For 11 crystals that contain oxygen, the formation energy and mean nearest-neighbour distance were calculated with MACE-MPA-0 in MACE. The results are given in the following table.

| crystal | formation energy (eV/atom) | mean nearest-neighbour distance (Å) |
|---|---|---|
| Ca2TiTaO6 (P4/mmm) | -3.120 | 2.11 |
| GeSnO4 (Pmmm) | -1.728 | 1.97 |
| SnSiO4 (P-42_1m) | -2.196 | 1.84 |
| NaAgO2 (C2/m) | -0.810 | 2.13 |
| Sr4PdO6 (R-3c) | -2.342 | 2.27 |
| KHgAs3O6 (R3) | -1.265 | 1.90 |
| BaSrTi2O6 (Pm) | -3.263 | 2.06 |
| HfAl2PbO6 (P4/mmm) | -2.625 | 2.00 |
| ScBi3S2O4 (Amm2) | -1.526 | 2.37 |
| ScTi2AuO6 (I-42m) | -2.543 | 2.06 |
| ZrSiGe2O8 (Cmmm) | -2.360 | 1.88 |

Within this set of crystals, the formation energy shows no evident dependence on the mean nearest-neighbour distance. The highest formation energy in the table belongs to NaAgO2 (-0.810 eV/atom). The lowest belongs to BaSrTi2O6 (-3.263 eV/atom). Averaged over the 3 crystals that contain titanium, the formation energy is -2.975 eV/atom. For the others, the average is -1.857 eV/atom.